# Computed density of states near the Fermi level and maximum atomic spin moment for films that contain iron

All values in the table were calculated with WC in FLEUR and give the density of states near the Fermi level and maximum atomic spin moment of 10 films that contain iron. Before the calculations, each structure was relaxed with PBE.

\begin{tabular}{lrrrr}
\hline
crystal & crystal structure & film & DOS within 0.2 eV of the Fermi level (states/eV per atom) & max. spin moment of an atom (μB) \\
\hline
FeCo(110) & – & 8 Å, Fe at the surface & 0.7 & 2.9 \\
FeSb2(010) & – & 10 Å, Sb at the surface & 0.8 & 2.0 \\
FeNi3(111) & Cu3Au type & 8.2 Å & 0.9 & 2.9 \\
Fe3Co(010) & Cmmm & 8.1 Å & 0.9 & 2.8 \\
Fe3Sn2Sb4(010) & – & 10 Å, Sn at the surface & 0.9 & 1.9 \\
Fe2Co(100) & Fmmm & 7.1 Å & 1.0 & 2.9 \\
Fe2Ni2W(0001) & – & 8 Å, W at the surface & 1.1 & 2.4 \\
Fe3Ru2(110) & – & 10 Å, Ru at the surface & 1.2 & 2.4 \\
Fe3Pd(111) & Cu3Au type & 4.3 Å & 1.4 & 2.9 \\
Nb3Fe2(110) & – & 12 Å, Fe at the surface & 1.5 & 2.5 \\
\hline
\end{tabular}

Across the table, the density of states near the Fermi level gives no clear indication of the maximum atomic spin moment. The density of states near the Fermi level is highest for Nb3Fe2(110) (1.5 states/eV per atom) and lowest for FeCo(110) (0.7 states/eV per atom).